Below are the density, shear modulus and elastic constant C33 of 9 crystals that contain zinc. Every value was computed with LDA using CP2K.

| crystal | structure | density (g/cm³) | shear modulus (GPa) | C33 (GPa) |
|---|---|---|---|---|
| MgZnTe2 | R3m | 4.76 | 17.80 | 80.76 |
| ZnAl2Te4 | P-42m | 5.13 | 24.31 | 63.67 |
| ZnI2 | P4_2/nmc | 5.18 | 9.20 | 19.61 |
| ZnSe | wurtzite | 5.49 | 30.61 | 135.71 |
| ZnSe | P4/nmm | 5.65 | 18.58 | 21.46 |
| Zn2TeSe | R3m | 5.70 | 28.19 | 113.88 |
| ZnCdTeSe | P3m1 | 5.82 | 20.42 | 102.03 |
| ZnGeSe2 | R-3m | 6.32 | 35.40 | 115.72 |
| ZnHgSeS | R3m | 6.75 | 21.26 | 122.39 |

In this set, ZnI2 has the lowest shear modulus, at 9.20 GPa, and ZnGeSe2 the highest shear modulus, at 35.40 GPa. A higher elastic constant C33 tends to go with a higher shear modulus, although not in every case.

Comparing ZnCdTeSe and ZnAl2Te4 shows an exception. The elastic constant C33 is higher for ZnCdTeSe (102.03 GPa) than for ZnAl2Te4 (63.67 GPa). The shear modulus, however, is lower for ZnCdTeSe (20.42 GPa) than for ZnAl2Te4 (24.31 GPa). Averaged over the 6 entries that contain selenium, the shear modulus comes to 25.74 GPa, against 17.10 GPa for the remaining crystals.